# Computed change in volume per atom and distance to the site's neighbours of point defects in crystals that contain germanium

The table below lists the change in volume per atom and distance to the site's neighbours of 11 point defects in crystals that contain germanium, all calculated with SevenNet-l3i5 in SevenNet.

<table>
<tr><th>crystal</th><th>crystal structure</th><th>defect</th><th>change in volume (%)</th><th>mean distance to neighbours (Å)</th></tr>
<tr><td>Si4Ge5Sn</td><td>I-4m2</td><td>12.5% Al</td><td>1.26</td><td>2.505</td></tr>
<tr><td>Si2Ge</td><td>P-3m1</td><td>C-doped, cell of 24 atoms</td><td>−4.33</td><td>2.040</td></tr>
<tr><td>Ge</td><td>I4_1/amd</td><td>6.25% As, +0.5% biaxial strain in the (001) plane</td><td>0.50</td><td>2.547</td></tr>
<tr><td>Si3Ge7</td><td>R3m</td><td>Ga-doped, cell of 30 atoms</td><td>0.68</td><td>2.477</td></tr>
<tr><td>Fe3Ge</td><td>P6_3/mmc</td><td>Co-doped, cell of 24 atoms</td><td>−0.22</td><td>2.563</td></tr>
<tr><td>MgGeAs2</td><td>I-42d</td><td>Se-doped, cell of 32 atoms</td><td>0.86</td><td>2.595</td></tr>
<tr><td>GeSn</td><td>P3m1</td><td>25% In, +1% biaxial strain in the (0001) plane</td><td>−0.29</td><td>2.788</td></tr>
<tr><td>SiGe5N8</td><td>Pm</td><td>Sb-doped, cell of 28 atoms</td><td>2.67</td><td>2.018</td></tr>
<tr><td>MgGeSnO5</td><td>Amm2</td><td>N-doped, cell of 48 atoms</td><td>0.59</td><td>2.006</td></tr>
<tr><td>NiPdGe</td><td>P4/nmm</td><td>25% Co</td><td>−0.01</td><td>2.468</td></tr>
<tr><td>Si3Ge3SnC</td><td>Cm</td><td>Bi-doped, cell of 32 atoms</td><td>0.81</td><td>2.597</td></tr>
</table>

The change in volume per atom ranges from −4.33 % for C-doped Si2Ge up to 2.67 % for Sb-doped SiGe5N8. The table shows no clear relationship between the distance to the site's neighbours and the change in volume per atom. C-doped Si2Ge and Sb-doped SiGe5N8 have almost the same distance to the site's neighbours (2.040 Å and 2.018 Å), but their change in volume per atom differs clearly: −4.33 % against 2.67 %.